Using LDA calculations run in Quantum ESPRESSO 7.5, the volume per atom, minimum direct gap and density were determined for 10 crystals that contain carbon. The results are shown below. The column for the mean atomic mass requires no calculation, as its values are determined by the chemical formula alone. Because LDA usually gives slightly smaller volumes than measured, the densities it yields are slightly too high.

\begin{tabular}{lrrrr}
\hline
crystal & volume per atom (Å³) & mean atomic mass (u) & minimum direct gap (eV) & density (g/cm³) \\
\hline
Be2C (antifluorite) & 6.5 & 10 & 4.1 & 2.6 \\
SiC (zinc blende) & 10.1 & 20 & 4.6 & 3.3 \\
CO2 (Fd-3m) & 10.3 & 15 & 4.0 & 2.4 \\
Si3GeC4 (P3m1) & 10.5 & 26 & 3.1 & 4.1 \\
HfSi5C6 (P3m1) & 10.9 & 33 & 1.1 & 4.9 \\
Al4C3 (R-3m) & 11.2 & 21 & 2.0 & 3.0 \\
GeC (R-3m) & 12.0 & 42 & 1.8 & 5.9 \\
MgC2 (rutile) & 12.2 & 16 & 2.6 & 2.2 \\
Sn2CO2 (I-4m2) & 13.8 & 56 & 0.3 & 6.8 \\
Si11C (C2) & 17.6 & 27 & 0.2 & 2.5 \\
\hline
\end{tabular}

Among all entries, the largest minimum direct gap is found for SiC and the smallest minimum direct gap for Si11C, with values of 4.6 eV and 0.2 eV respectively. Sorting the crystals by minimum direct gap reveals a general tendency for the volume per atom to be smaller where the minimum direct gap is larger. Comparing MgC2 with HfSi5C6 shows a departure from the tendency: MgC2 has the larger minimum direct gap (2.6 eV versus 1.1 eV) but the larger volume per atom (12.2 Å³ versus 10.9 Å³).